For 9 crystals that contain oxygen, the band gaps were computed with PBE using FLEUR MaX-R8.1, and the results are given in the table. Before these calculations, all structures had been relaxed using PBEsol. Values of the mean atomic mass come from the chemical formula alone and are not outputs of the calculations.

```
crystal                    mean atomic mass (u)  band gap (eV)
InWO3 (cubic perovskite)                   69.3            0.0
BaSn2PbO6 (Amm2)                           67.8            1.1
GaBiO3 (cubic perovskite)                  65.3            1.4
GePbO4 (Pmn2_1)                            57.3            0.2
SrZr2Nb2Pb2O12 (R-3m)                      55.9            2.3
Sr3CaO4 (Pm-3m)                            45.9            3.3
CaTiO3 (P4mm)                              27.2            2.2
TiO2 (Pbcn)                                26.6            2.7
CaMgO2 (R-3m)                              24.1            4.4
```

Of the crystals listed, CaMgO2 has the largest band gap, at 4.4 eV, and InWO3 has the smallest, at 0.0 eV. There is a general tendency for the band gap to be smaller when the mean atomic mass is higher. Against this tendency, the band gap of BaSn2PbO6 is larger than that of GePbO4, 1.1 eV as opposed to 0.2 eV, even though BaSn2PbO6 has the higher mean atomic mass of the two (67.8 u as opposed to 57.3 u).

Measured band gaps are usually larger than those obtained with PBE.